A look at substitution energy and distance to the site's neighbours in gallium-doped crystals that contain oxygen

Here 8 gallium-doped crystals that contain oxygen are set side by side by their substitution energy and distance to the site's neighbours. Every value was computed with MACE-MPA-0 using MACE.

```
crystal,crystal structure,defect,substitution energy (eV),mean distance to neighbours (Å)
CdSnO3,R32,"Ga-doped, cell of 30 atoms",-1.00,2.1134
MgZnSn4O10,Amm2,"Ga-doped, cell of 48 atoms",0.19,2.0680
PbTiO3,P4mm,"Ga-doped, cell of 30 atoms",0.37,1.9213
TiCdAg2O4,P-3m1,"Ga-doped, cell of 32 atoms",2.77,2.0802
ScAlIn2O6,R3,"Ga-doped, cell of 40 atoms",2.80,2.0319
SiGeO4,Cmmm,"Ga-doped, cell of 24 atoms",3.52,1.9526
Si3GeO8,Cmmm,"Ga-doped, cell of 24 atoms",3.62,1.9432
SiO2,P3_121,"Ga-doped, cell of 27 atoms",4.85,1.8270
```

The distance to the site's neighbours spans a range from 1.8270 Å for Ga-doped SiO2 up to 2.1134 Å for Ga-doped CdSnO3. The distance to the site's neighbours and the substitution energy tend to pull in opposite directions: where the distance to the site's neighbours is larger, the substitution energy is usually lower. Not every crystal follows suit. Although Ga-doped ScAlIn2O6 exceeds Ga-doped PbTiO3 in distance to the site's neighbours, with 2.0319 Å against 1.9213 Å, its substitution energy of 2.80 eV is higher than that of Ga-doped PbTiO3, which is 0.37 eV. All defects are taken as neutral, with energies given for atoms exchanged with the pure elements.